## Data set: densities of states near the Fermi level of crystals of three elements

The table below gives calculated densities of states near the Fermi level for 16 crystals of three elements, obtained with PBEsol as implemented in FLEUR. Mean atomic masses are included for reference and are derived from the formulae, not from the calculations.

| crystal | mean atomic mass (u) | DOS within 0.2 eV of the Fermi level (states/eV per atom) |
|---|---|---|
| HfMoGe (I4mm) | 115.69 | 0.4 |
| CoNi6Pt (Fm-3m) | 75.77 | 1.5 |
| Al2GaCo3 (P4/mmm) | 50.08 | 0.6 |
| PtRhMo2 (Pmm2) | 122.47 | 0.9 |
| NbCoSb (half-Heusler) | 91.20 | 1.5 |
| La3AlN (Pm-3m) | 91.54 | 0.5 |
| In2AuSn2 (I4mm) | 132.81 | 0.5 |
| Cu2AgRh (Pmm2) | 84.47 | 0.8 |
| Pb3SO2 (P-3m1) | 114.28 | 0.0 |
| HfNbSi4 (Amm2) | 63.96 | 0.4 |
| YCu2Pb (Heusler) | 105.80 | 0.3 |
| Mn2ZnS3 (Immm) | 45.24 | 0.5 |
| NiPdGe (P4/nmm) | 79.25 | 0.2 |
| Pt2IN (P-4m2) | 132.77 | 0.4 |
| Lu2TlAg (Heusler) | 165.55 | 0.7 |
| GdYSb2 (R-3m) | 122.42 | 0.2 |

Although their mean atomic mass is almost identical, 122.47 u for PtRhMo2 and 122.42 u for GdYSb2, the two differ markedly in density of states near the Fermi level: 0.9 states/eV per atom against 0.2 states/eV per atom. Within this table, mean atomic mass and density of states near the Fermi level show no clear relationship. Averaged over the 3 entries that contain cobalt, the density of states near the Fermi level is 1.2 states/eV per atom, compared with 0.4 states/eV per atom for the rest.